Crystals that contain phosphorus: density, mean nearest-neighbour distance and formation energy

Calculated density, mean nearest-neighbour distance and formation energy for 7 crystals that contain phosphorus follow. Method: SevenNet-l3i5, program: SevenNet. Mean atomic mass follows directly from composition and needs no calculation.

```
crystal      structure  density (g/cm³)  mean atomic mass (u)  mean nearest-neighbour distance (Å)  formation energy (eV/atom)
AlPO4             P2_1             2.06                 20.33                               1.5678                     -2.6629
GaP           wurtzite             4.00                 50.35                               2.3830                     -0.4135
Ga3In5Sb5P3         Pm             5.12                 92.81                               2.6014                     -0.1533
Al3InPN3            Pm             4.05                 33.60                               1.9787                     -0.7393
AlIn3P2N2          R3m             5.00                 57.68                               2.1740                     -0.1108
Cd2PCl             R3m             4.08                 72.81                               2.5457                     -0.4200
Al2AsP            P3m1             3.01                 39.96                               2.4072                     -0.5656
```

At the top of the formation energy range is AlIn3P2N2 with -0.1108 eV/atom. At the bottom is AlPO4 with -2.6629 eV/atom. Formation energy and mean atomic mass tend to rise together: where formation energy is higher, mean atomic mass is usually higher. The tendency does not hold for GaP and Cd2PCl. Despite a higher formation energy (-0.4135 eV/atom against -0.4200 eV/atom), GaP has a lower mean atomic mass, 50.35 u against 72.81 u.